## Crystals of space group P-6m2: formation energy, density of states near the Fermi level and volume per atom

The calculations used LAK as implemented in VASP. They were carried out for 11 crystals of space group P-6m2. The table gives the resulting formation energy, density of states near the Fermi level and volume per atom. Unlike the other columns, the mean atomic mass is fixed by the formula.

```
crystal	formation energy (eV/atom)	DOS within 0.2 eV of the Fermi level (states/eV per atom)	mean atomic mass (u)	volume per atom (Å³)
ZrTaN2	-1.4465	0.37	75.0	11.6
Ta3MoN4	-1.0131	0.38	86.9	10.9
Zr5C2N3	-0.9751	0.45	52.2	13.2
Ti5C2N3	-0.9730	0.74	30.5	10.4
Nb5C2N3	-0.8806	0.44	53.1	11.4
Ti4AlGeC2	-0.7805	0.38	39.4	13.9
Ti4AlSiC2	-0.7703	0.38	33.8	13.6
TaNbIr6	-0.7212	0.35	178.4	15.3
Ti4AlSnC2	-0.7153	0.34	45.1	14.7
Ti4AlPbC2	-0.6350	0.34	56.2	15.1
W3MoN4	-0.1019	0.50	87.9	10.5
```

Where the density of states near the Fermi level is higher, the volume per atom is mostly smaller. Compare Zr5C2N3 with Ta3MoN4. Zr5C2N3 has the higher density of states near the Fermi level of the two, 0.45 states/eV per atom against 0.38 states/eV per atom. Its volume per atom is still larger, 13.2 Å³ against 10.9 Å³. This pair is an exception. Split the table into the 6 crystals that contain nitrogen and the others. The mean density of states near the Fermi level is 0.48 states/eV per atom in the first group. It is 0.36 states/eV per atom in the second.

The results do not establish that all of these crystals can be made. Several may exist only on paper.